# Point defects in crystals that contain aluminium: density of states near the Fermi level and defect formation energy

The table below lists the density of states near the Fermi level and defect formation energy of 16 point defects in crystals that contain aluminium, all calculated with PBEsol in VASP.

```
crystal,crystal structure,defect,DOS within 0.4 eV of the Fermi level (states/eV per atom),defect formation energy (eV)
Al2CS,R-3m,"C vacancy, cell of 27 atoms",0.161,2.0
BaAlGe,P-6m2,"Al vacancy, cell of 23 atoms",0.559,1.1
Al3Pt2,P-3m1,"O interstitial, −0.8% biaxial strain in the (0001) plane, cell of 31 atoms",0.207,-1.1
Al3CuIrMo3,P3m1,"Ir-on-Cu antisite, cell of 32 atoms",0.581,-2.1
ScAl3,Cu3Au type,"Al vacancy, cell of 31 atoms",0.354,1.0
LaAl4Co,Pmma,"Al-on-Co antisite, cell of 24 atoms",0.448,2.7
Ti3Al5,Pmmm,"Al vacancy (site 3 of 4), cell of 31 atoms",0.661,1.9
Al3In,I4/mmm,"C interstitial, cell of 37 atoms",0.436,1.0
Ta6AlSiC4,P-6m2,"Ta vacancy (site 2 of 3), cell of 47 atoms",0.328,3.6
Al2CuAg,Pmmm,"Ag vacancy, cell of 31 atoms",0.306,0.3
Zr5Al2C3,R-3m,"C-on-Al antisite, cell of 30 atoms",0.374,3.3
Al2InBSb4,Pmm2,"Sb-on-Al antisite, cell of 32 atoms",0.156,1.7
Al2Cu,antifluorite,"Cu vacancy, cell of 23 atoms",0.305,1.0
Al,P6_3/mmc,"Al vacancy (site 2 of 2), cell of 35 atoms",0.419,0.8
AlGaMo6,Pm-3,"Al-on-Ga antisite, cell of 32 atoms",0.434,-0.2
Al2Ga,C2/m,"Ga-on-Al antisite (next to 6 Al and 6 Ga), cell of 36 atoms",0.400,0.1
```

No clear pattern links defect formation energy and density of states near the Fermi level among these crystals. The Al vacancy in Ti3Al5 tops the list for density of states near the Fermi level with 0.661 states/eV per atom, while the Sb-on-Al antisite in Al2InBSb4 comes last with 0.156 states/eV per atom. In these figures, the defects carry no charge, and atoms are exchanged with the pure elements.